# Computed change in volume per atom and distance to the site's neighbours for a set of point defects in crystals that contain sulfur

Below are 18 point defects in crystals that contain sulfur. For each one, GPAW 26.7.0 calculations at the PBE level give the change in volume per atom and distance to the site's neighbours shown.

| crystal | crystal structure | defect | change in volume (%) | mean distance to neighbours (Å) |
|---|---|---|---|---|
| Ga2CS | P3m1 | 25% Cd, +2% biaxial strain in the (0001) plane | 3.889 | 2.19 |
| Cu3SbS4 | I-42m | 16.7% Zn | 2.444 | 2.37 |
| AlCuSeS | R3m | 14.3% Pt | 0.202 | 2.42 |
| ZnCuS2 | P-4m2 | 12.5% In | 1.803 | 2.48 |
| Zn4Te2SeS | Amm2 | 25% Cu | -3.419 | 2.48 |
| Sn2TeS3 | Ima2 | Ti-doped, cell of 24 atoms | -1.615 | 2.58 |
| LiGaS2 | R3m | Hg-doped, cell of 28 atoms | 3.859 | 2.59 |
| Al2Ga2Se3S3 | P1 | 16.7% Cl | 4.646 | 2.72 |
| GeS | R3m | 6.25% Sb, −3% biaxial strain in the (0001) plane | 7.171 | 2.73 |
| GaInCu2S4 | I-4 | Pb-doped, cell of 32 atoms | 5.602 | 2.79 |
| CdPb2SeS2 | P3m1 | Ga-doped, cell of 24 atoms | -0.728 | 2.80 |
| AlInS3 | R3c | Sb-doped, cell of 30 atoms | 4.349 | 2.84 |
| SnPbSeS | R3m | 25% Li | -4.916 | 2.88 |
| Cd2HgS3 | Imm2 | Cl-doped, cell of 30 atoms | 2.363 | 2.90 |
| Sn2SeS3 | Ima2 | Bi-doped, cell of 24 atoms | 0.821 | 3.09 |
| SnPbTeS | R3m | 14.3% Ga | -1.613 | 3.10 |
| CdHgTeS | Pmm2 | I-doped, cell of 32 atoms | 1.682 | 3.15 |
| KBiS2 | R-3m | Cl-doped, cell of 28 atoms | 2.255 | 3.17 |

This set of crystals shows no clear link between distance to the site's neighbours and change in volume per atom. The change in volume per atom ranges from -4.916 % for SnPbSeS with 25% Li up to 7.171 % for GeS with 6.25% Sb.